For 8 crystals of space group Pmmm, the degree of spin polarisation near the Fermi level, maximum atomic spin moment and density of states near the Fermi level were calculated with LDA, using GPAW 26.7.0, and are collected in the following table. The calculations were done on structures that had previously been relaxed with PBEsol.

| crystal | degree of spin polarisation (%) | max. spin moment of an atom (μB) | DOS within 0.2 eV of the Fermi level (states/eV per atom) |
|---|---|---|---|
| FePd3 | 36.1 | 2.990 | 0.83 |
| AlFePtRh | 69.2 | 2.836 | 1.00 |
| Fe2NiPt | 30.8 | 2.577 | 0.71 |
| FeNi3 | 61.1 | 2.523 | 1.06 |
| FeCo2Pd | 56.9 | 2.482 | 1.03 |
| CoNi2Pt | 62.2 | 1.733 | 1.25 |
| Co3Ni2Ru | 26.6 | 1.623 | 1.36 |
| Co3Cu2Ru | 42.0 | 1.579 | 1.15 |

Where the maximum atomic spin moment is larger, the density of states near the Fermi level is mostly lower. Against this tendency, FePd3 has a larger maximum atomic spin moment than Fe2NiPt (2.990 μB against 2.577 μB) and still a higher density of states near the Fermi level (0.83 states/eV per atom against 0.71 states/eV per atom).